### Longitudinal speed of sound, elastic constant C12 and elastic constant C11 across crystals that contain carbon

12 crystals that contain carbon listed. Their longitudinal speed of sound, elastic constant C12 and elastic constant C11 were calculated with PET-MAD-S 1.6, run in UPET 0.3.1.

```
crystal           longitudinal speed of sound (km/s)  C12 (GPa)  C11 (GPa)
La3AlC (Pm-3m)                                  4.73      33.51     130.21
Ge9C (R3m)                                      5.01      47.10     134.38
In2CS (R3m)                                     4.60      51.73     142.17
YHfC2 (R-3m)                                    5.81      70.00     279.01
Ti2Si3C5 (R3m)                                  9.71      91.72     369.28
AlRuWC (P-6m2)                                  5.89     108.13     394.50
Nb2W2CN (P4mm)                                  5.98     201.05     404.50
Zr7C3N4 (R-3m)                                  7.75     112.90     408.60
TiTaNbC3 (I4mm)                                 7.21     195.27     465.98
SrHfB2C2 (P-3m1)                                7.14      44.33     482.78
NbC (rock salt)                                 6.79      71.99     495.39
VC (rock salt)                                  9.03      83.02     576.90
```

Ti2Si3C5 has the highest longitudinal speed of sound in the table, 9.71 km/s. In2CS has the lowest, 4.60 km/s. Trend: higher elastic constant C11, higher longitudinal speed of sound. It holds for most rows, not all. NbC and Ti2Si3C5 go against this. Elastic constant C11: 495.39 GPa for NbC, 369.28 GPa for Ti2Si3C5. Longitudinal speed of sound: 6.79 km/s for NbC, 9.71 km/s for Ti2Si3C5. So NbC has the higher elastic constant C11 but the lower longitudinal speed of sound.